**Point defects in crystals that contain boron: maximum shift of a host atom and maximum gap near the Fermi level**

Below are the maximum shift of a host atom and maximum gap near the Fermi level of 10 point defects in crystals that contain boron. Each value comes from an r2SCAN calculation carried out in VASP.

| crystal | crystal structure | defect | max. shift of a host atom (Å) | max. gap near the Fermi level (eV) |
|---|---|---|---|---|
| SiB3 | Imma | B interstitial, cell of 33 atoms | 1.25 | 0.85 |
| B2AsP | P-4m2 | P interstitial, cell of 33 atoms | 0.98 | 0.53 |
| Ga2BAs3 | P3m1 | B interstitial, cell of 25 atoms | 0.74 | 0.45 |
| BN | wurtzite | B interstitial, cell of 49 atoms | 0.72 | 1.57 |
| AlBN2 | R3m | N vacancy (next to 1 B), cell of 27 atoms | 0.55 | 1.96 |
| BaTiB2O6 | R-3 | O vacancy, cell of 29 atoms | 0.43 | 1.42 |
| B6P | R-3m | P-on-B antisite (next to 5 B and 1 P), cell of 28 atoms | 0.37 | 1.68 |
| AlGaB2N4 | Amm2 | N vacancy (next to 2 Al and 2 B), cell of 31 atoms | 0.24 | 1.73 |
| BAs | zinc blende | B-on-As antisite, cell of 32 atoms | 0.24 | 1.21 |
| NaMgBO3 | C2/c | O vacancy (5-fold site), cell of 35 atoms | 0.18 | 3.26 |

Crystals with a larger maximum shift of a host atom tend to have a smaller maximum gap near the Fermi level. The N vacancy in AlBN2 and the B-on-As antisite in BAs provide a counterexample. The maximum shift of a host atom of the N vacancy in AlBN2 is larger (0.55 Å against 0.24 Å), but the maximum gap near the Fermi level of the N vacancy in AlBN2 is larger (1.96 eV against 1.21 eV). The largest maximum gap near the Fermi level belongs to the O vacancy in NaMgBO3 (3.26 eV) and the smallest to the B interstitial in Ga2BAs3 (0.45 eV).